# Progress table: lattice parameter b and lattice parameter a of crystals of space group Pmm2 that contain sulfur

The table below lists the lattice parameter b and lattice parameter a I have calculated so far for 9 crystals of space group Pmm2 that contain sulfur, using r2SCAN+D3(BJ) in VASP.

| crystal | b (Å) | a (Å) |
|---|---|---|
| VReMo2S8 | 11.87 | 3.183 |
| Ta2ReMoS8 | 12.05 | 3.273 |
| NbReWSnS8 | 12.07 | 3.355 |
| V2ReWS8 | 12.10 | 3.139 |
| VW2MoS8 | 12.18 | 3.170 |
| VW3S8 | 12.19 | 3.169 |
| Nb2ReWS8 | 12.23 | 3.225 |
| ZrTaW2S8 | 12.25 | 3.286 |
| TaNbW2S8 | 12.26 | 3.242 |

Knowing the lattice parameter a of a crystal here tells me little about its lattice parameter b. The 5 crystals that contain rhenium have a mean lattice parameter b of 12.06 Å, while the others average 12.22 Å.